# Table of change in volume per atom and maximum gap near the Fermi level for point defects in crystals that contain arsenic

The table below lists change in volume per atom and maximum gap near the Fermi level for 12 point defects in crystals that contain arsenic. All values were calculated with PBEsol in VASP.

```json
[
  {"crystal": "BAsO4", "crystal structure": "I-4", "defect": "Ge-doped, cell of 30 atoms", "change in volume (%)": 1.10, "max. gap near the Fermi level (eV)": 4.2},
  {"crystal": "AlAs", "crystal structure": "wurtzite", "defect": "Te-doped, cell of 36 atoms", "change in volume (%)": 1.45, "max. gap near the Fermi level (eV)": 1.5},
  {"crystal": "Al5As4P", "crystal structure": "R3m", "defect": "In-doped, cell of 30 atoms", "change in volume (%)": 1.35, "max. gap near the Fermi level (eV)": 1.2},
  {"crystal": "Al3InAs3P", "crystal structure": "Cm", "defect": "Sn-doped, cell of 32 atoms", "change in volume (%)": 0.31, "max. gap near the Fermi level (eV)": 1.0},
  {"crystal": "Ga2AsP", "crystal structure": "Cm", "defect": "8.33% Sn", "change in volume (%)": 3.01, "max. gap near the Fermi level (eV)": 0.7},
  {"crystal": "Ag3AsSe4", "crystal structure": "I-42m", "defect": "Cd-doped, cell of 32 atoms", "change in volume (%)": 1.01, "max. gap near the Fermi level (eV)": 0.7},
  {"crystal": "AlInAsP", "crystal structure": "R3m", "defect": "Pb-doped, cell of 28 atoms", "change in volume (%)": 2.93, "max. gap near the Fermi level (eV)": 0.7},
  {"crystal": "Ga2InAsP2", "crystal structure": "P3m1", "defect": "Ge-doped, cell of 24 atoms", "change in volume (%)": 0.90, "max. gap near the Fermi level (eV)": 0.5},
  {"crystal": "Al2SbAs", "crystal structure": "R3m", "defect": "12.5% Si", "change in volume (%)": -1.75, "max. gap near the Fermi level (eV)": 0.4},
  {"crystal": "FeAsS", "crystal structure": "P2_1/c", "defect": "25% Sn", "change in volume (%)": 4.59, "max. gap near the Fermi level (eV)": 0.3},
  {"crystal": "Ga5BAs6", "crystal structure": "Pmm2", "defect": "Sb-doped, cell of 24 atoms", "change in volume (%)": 2.06, "max. gap near the Fermi level (eV)": 0.2},
  {"crystal": "AlIn3As4", "crystal structure": "P-43m", "defect": "Si-doped, cell of 32 atoms", "change in volume (%)": -0.13, "max. gap near the Fermi level (eV)": 0.2}
]
```

In this set, the change in volume per atom doesn't follow the maximum gap near the Fermi level in any clear direction. The largest change in volume per atom belongs to FeAsS with 25% Sn, with 4.59 %. The smallest belongs to Al2SbAs with 12.5% Si, with -1.75 %. Averaged over the 6 crystals that contain aluminium, the change in volume per atom is 0.69 %. For the rest it is 2.11 %.